Table of density and lattice parameter a for crystals of the NiAs type

This update covers 6 crystals of the NiAs type, with the density and lattice parameter a of each calculated with SG4 in VASP.

```
crystal  density (g/cm³)  a (Å)
AuSn              11.704  4.329
RhSn               9.828  3.897
PdSn               9.491  4.067
NiSn               8.800  3.926
CdTe               7.333  4.232
MgTe               4.943  4.166
```

The lattice parameter a ranges from 3.897 Å for RhSn up to 4.329 Å for AuSn. Across these crystals, the lattice parameter a does not follow the density in any obvious direction.